The table below lists the electron affinity, ionisation energy, surface energy and minimum direct gap of 8 films with (11-20) faces that contain carbon, calculated with r2SCAN in VASP 6.6.1.

| crystal | crystal structure | film | electron affinity (eV) | ionisation energy (eV) | surface energy (J/m²) | minimum direct gap (eV) |
|---|---|---|---|---|---|---|
| Si4C(11-20) | R3m | 3.5 Å | 4.420 | 5.2 | 0.713 | 0.9 |
| TaSiC2(11-20) | R3m | 6.4 Å | 4.021 | 4.3 | 1.933 | 0.5 |
| ZrSiC2(11-20) | R3m | 8.2 Å | 2.784 | 3.7 | 1.382 | 1.0 |
| K2PtC2(11-20) | P-3m1 | 12.7 Å | 2.023 | 2.4 | 0.465 | 0.4 |
| Na2PdC2(11-20) | P-3m1 | 4.5 Å | 1.753 | 3.3 | 0.466 | 1.5 |
| Rb2PtC2(11-20) | P-3m1 | 8.2 Å | 1.685 | 2.3 | 0.401 | 0.6 |
| NaCNO(11-20) | R3m | 6.9 Å | 1.310 | 6.5 | 0.264 | 5.3 |
| RbSrCO3F(11-20) | P-6m2 | 10.5 Å | 1.228 | 5.5 | 0.506 | 4.3 |

At the upper end of the surface energy values is TaSiC2(11-20) with 1.933 J/m². At the lower end is NaCNO(11-20) with 0.264 J/m². Crystals with a larger electron affinity tend to have a higher surface energy as well, although the trend is not strict. One departure from the trend: K2PtC2(11-20) has a larger electron affinity than RbSrCO3F(11-20) (2.023 eV versus 1.228 eV), while its surface energy is lower (0.465 J/m² versus 0.506 J/m²). A mean surface energy of 1.343 J/m² is found for the 3 crystals that contain silicon, compared with 0.420 J/m² for the remainder.